**Calculated values of density and band gap for crystals that contain calcium**

The table below lists the density and band gap of 11 crystals that contain calcium. I calculated all values with PBE in GPAW.

| crystal | density (g/cm³) | band gap (eV) |
|---|---|---|
| SrCaPt10 (P6/mmm) | 15.281 | 0.000 |
| Ca2CuBiO4 (P4/mmm) | 5.853 | 0.000 |
| Ca3Ag3As2P (P-62m) | 5.418 | 0.000 |
| CaSnTe2 (P4/mmm) | 5.215 | 0.347 |
| CaAgP (P-62m) | 4.904 | 0.000 |
| Ca2ZnCdSe4 (P4/mmm) | 4.897 | 0.000 |
| CaSn (Cmcm) | 4.296 | 0.000 |
| SrCaTeS (R3m) | 3.960 | 1.578 |
| CaMgZnO3 (P3m1) | 3.496 | 1.817 |
| CaMgF4 (Pmmn) | 3.185 | 6.421 |
| SrCa2MgSi2 (Pmc2_1) | 2.540 | 0.239 |

On the whole, the density is lower where the band gap is larger, though not in every case. Compare CaSnTe2 with CaSn. Although CaSnTe2 has the larger band gap, 0.347 eV against 0.000 eV, its density of 5.215 g/cm³ is higher than that of CaSn, 4.296 g/cm³.

With PBE, I expect the volumes to come out slightly too large and the densities correspondingly slightly too low.